### Computed volumes per atom of selected crystals that contain niobium

Listed here are the volumes per atom of 9 crystals that contain niobium, as obtained from PBEsol calculations run in VASP 6.6.1. The mean atomic mass in the table is not a result of the calculations. It follows directly from the formula. It should be remembered that not all of these crystals need be makeable. The calculations do not decide this, and some exist only on paper.

| crystal | structure | volume per atom (Å³) | mean atomic mass (u) |
|---|---|---|---|
| Ta2Nb5P7 | C2/m | 15.90 | 74.5 |
| Li2NbCo3O8 | R-3m | 9.47 | 29.4 |
| Nb8C3N5 | Amm2 | 10.85 | 53.1 |
| ZrNb4AlN6 | P3m1 | 10.40 | 47.8 |
| Ta5Nb5Ge6 | Cm | 16.36 | 112.8 |
| ZrNbB4 | Pmmm | 9.56 | 37.9 |
| ZrNbCN | P4/nmm | 11.46 | 52.5 |
| TiNbSi3Ge | C222 | 14.48 | 49.6 |
| ZrNbGe2O8 | I-4m2 | 11.53 | 38.1 |

As a rule, the mean atomic mass is higher where the volume per atom is larger, though the rule is not strict. The tendency does not hold for TiNbSi3Ge and Nb8C3N5. With 14.48 Å³ against 10.85 Å³, TiNbSi3Ge has the larger volume per atom, but with 49.6 u against 53.1 u, its mean atomic mass is lower.